**Computed Poisson's ratio, density, mean nearest-neighbour distance and Young's modulus for crystals that contain molybdenum**

For 12 crystals that contain molybdenum, I ran SevenNet-l3i5+D3(BJ) calculations in SevenNet and collected the Poisson's ratio, density, mean nearest-neighbour distance and Young's modulus in the table below.

```
crystal,structure,Poisson's ratio,density (g/cm³),mean nearest-neighbour distance (Å),Young's modulus (GPa)
WMo3S8,Pm,0.29,5.82,2.40,84
WMo2Se3S3,Cm,0.29,7.18,2.45,78
W3MoSe2S6,Cm,0.29,7.75,2.42,76
W2Mo2SeS7,P3m1,0.30,6.74,2.42,70
Mo4SeS7,P3m1,0.31,5.37,2.41,68
Nb2Mo2O11,R-3m,0.27,3.82,1.83,59
WMo3Te2SeS5,Pm,0.34,6.96,2.46,55
WMoTeSe3,C2/m,0.32,8.52,2.56,54
Mo4TeSe6S,Pm,0.33,6.97,2.52,47
WMo3Te2Se6,Pm,0.34,7.87,2.56,47
WMo3Te2Se4S2,Pm,0.35,7.50,2.51,46
Rb3Mo2Cl9,P6_3/mmc,0.33,3.34,2.65,17
```

WMo3Te2Se4S2 has the highest Poisson's ratio in the table at 0.35, and Nb2Mo2O11 the lowest Poisson's ratio at 0.27. The Young's modulus and the Poisson's ratio tend to move in opposite directions in this table.

WMo3S8 has a higher Young's modulus than Nb2Mo2O11 (84 GPa vs. 59 GPa), yet the Poisson's ratio of WMo3S8 is higher: 0.29 vs. 0.27. The comparison of WMo3Te2SeS5 with Mo4TeSe6S likewise goes against the trend. The Young's modulus of WMo3Te2SeS5 is higher (55 GPa vs. 47 GPa), yet the Poisson's ratio of WMo3Te2SeS5 is higher (0.34 vs. 0.33).